# Computed maximum zone-centre phonon frequency without LO shift, Debye temperature and elastic constant C11 for crystals of three elements

Below are calculated values for 9 crystals of three elements. The table gives the maximum zone-centre phonon frequency without LO shift, Debye temperature and elastic constant C11, computed with SevenNet-0 in SevenNet 0.13.0.

| crystal | max. phonon at Γ, no LO shift (cm⁻¹) | elastic Debye temperature (K) | C11 (GPa) |
|---|---|---|---|
| HoPtBi (P4_2/mmc) | 134.83 | 149.4 | 106.8 |
| MnRuSn4 (I422) | 168.81 | 155.5 | 107.7 |
| LaFeGe (P-62m) | 289.92 | 181.0 | 57.9 |
| Al3SbAs2 (P3m1) | 325.25 | 284.9 | 93.5 |
| Nb6GaPb (Pm-3) | 176.17 | 287.2 | 253.1 |
| YGaN2 (R-3m) | 551.51 | 328.5 | 249.8 |
| TaCo6W (P4/mmm) | 229.70 | 354.7 | 330.1 |
| HfTaO4 (P4/mmm) | 573.04 | 424.8 | 366.6 |
| YScN2 (P4/nmm) | 602.35 | 624.3 | 315.8 |

Crystals with a higher maximum zone-centre phonon frequency without LO shift mostly have a higher Debye temperature as well. LaFeGe and Nb6GaPb go against this. LaFeGe has a higher maximum zone-centre phonon frequency without LO shift (289.92 cm⁻¹ against 176.17 cm⁻¹), yet its Debye temperature is lower (181.0 K against 287.2 K). The highest maximum zone-centre phonon frequency without LO shift belongs to YScN2, at 602.35 cm⁻¹. The lowest belongs to HoPtBi, at 134.83 cm⁻¹.